**Calculated minimum direct gaps of crystals that contain carbon**

Using LDA in GPAW, the minimum direct gaps were calculated for 9 crystals that contain carbon, and these values make up the table below. These calculations start from crystal structures which had been relaxed with PBEsol beforehand. Unlike the other columns, the mean atomic mass was not calculated but taken from the formula of each crystal.

| crystal | mean atomic mass (u) | minimum direct gap (eV) |
|---|---|---|
| ZrC (P6_3mc) | 52 | 0.664 |
| Rb4PdPtC4 (P-3m1) | 69 | 1.260 |
| Sn2CO6 (C222) | 38 | 1.656 |
| SiSnC2 (P-4m2) | 43 | 2.046 |
| CdCN2 (R-3m) | 38 | 2.296 |
| KC (I4_1/acd) | 26 | 3.101 |
| SiC5N8 (I-4) | 14 | 3.129 |
| MgCN2 (I-42d) | 16 | 4.227 |
| CO2 (P6_222) | 15 | 6.282 |

- In most cases, the crystals with a higher mean atomic mass are the ones whose minimum direct gap is smaller, so the two properties tend to change in opposite directions.
- One exception can be seen when comparing Rb4PdPtC4 with ZrC. Although Rb4PdPtC4 has the higher mean atomic mass (69 u against 52 u), its minimum direct gap of 1.260 eV is larger than that of ZrC, which is 0.664 eV.
- The two ends of the range of minimum direct gap are CO2, with the largest minimum direct gap of 6.282 eV, and ZrC, with the smallest minimum direct gap of 0.664 eV.